This page lists the substitution energy and gap between filled and empty levels of 6 antimony-doped crystals. I calculated all values with r2SCAN+D3(BJ) in the unnamed plane-wave code.

```
crystal    crystal structure                      defect  substitution energy (eV)  gap between filled and empty levels (eV)
TiSnSe2S2               P3m1  Sb-doped, cell of 24 atoms                     3.459                                      0.00
BiS2                    C2/m  Sb-doped, cell of 36 atoms                     0.361                                      1.33
Bi2S2O                  Cmme  Sb-doped, cell of 30 atoms                     2.283                                      0.00
Bi2Te2S                 R-3m  Sb-doped, cell of 35 atoms                     0.382                                      0.59
GeBiTe3                P-31m  Sb-doped, cell of 30 atoms                     0.445                                      0.65
MoS2                     R3m  Sb-doped, cell of 48 atoms                     2.550                                      0.00
```

Crystals with a larger gap between filled and empty levels mostly have a lower substitution energy, though not in every case. One exception is Sb-doped GeBiTe3: its gap between filled and empty levels is larger than that of Sb-doped Bi2Te2S (0.65 eV against 0.59 eV), yet its substitution energy is higher (0.445 eV against 0.382 eV).